Calculated maximum gap near the Fermi level, change in volume per atom and distance to the site's neighbours of point defects in crystals that contain zirconium

Using VASP with PBEsol, the maximum gap near the Fermi level, change in volume per atom and distance to the site's neighbours were calculated for each of 9 point defects in crystals that contain zirconium, and the table records the results.

| crystal | crystal structure | defect | max. gap near the Fermi level (eV) | change in volume (%) | mean distance to neighbours (Å) |
|---|---|---|---|---|---|
| ZrZnO3 | R3c | Al-doped, cell of 40 atoms | 3.6 | 0.0 | 1.8764 |
| CaZrTa2O8 | C2 | Nb-doped, cell of 24 atoms | 3.3 | -0.1 | 1.8984 |
| ZrHfTi2O8 | P2 | Nb-doped, cell of 24 atoms | 2.9 | 1.3 | 1.9579 |
| Li2ZrTeO6 | R3 | Zn-doped, cell of 40 atoms | 2.5 | 1.7 | 1.9893 |
| ZrTiO4 | C2/m | N-doped, cell of 36 atoms | 1.6 | 0.3 | 2.0322 |
| ZrSiC2 | P6_3mc | 12.5% Sc, +1% biaxial strain in the (0001) plane | 0.9 | -0.1 | 2.1669 |
| Zr3HfO8 | Pmm2 | Bi-doped, cell of 24 atoms | 3.0 | 3.1 | 2.1952 |
| Zr3Ni3Sb4 | I-43d | 6.25% Sn | 0.3 | 0.1 | 2.5387 |
| BaZrS3 | Pnma | 25% Bi | 0.8 | 3.0 | 2.6784 |

The distance to the site's neighbours was largest for BaZrS3 with 25% Bi and smallest for Al-doped ZrZnO3, with values of 2.6784 Å and 1.8764 Å. Crystals with a larger maximum gap near the Fermi level mostly had a smaller distance to the site's neighbours, though the tendency was not strict. Comparing Bi-doped Zr3HfO8 with Zn-doped Li2ZrTeO6 gave a counterexample. The maximum gap near the Fermi level of Bi-doped Zr3HfO8, 3.0 eV, was larger than that of Zn-doped Li2ZrTeO6, 2.5 eV, whereas its distance to the site's neighbours, 2.1952 Å, was larger than the 1.9893 Å found for Zn-doped Li2ZrTeO6.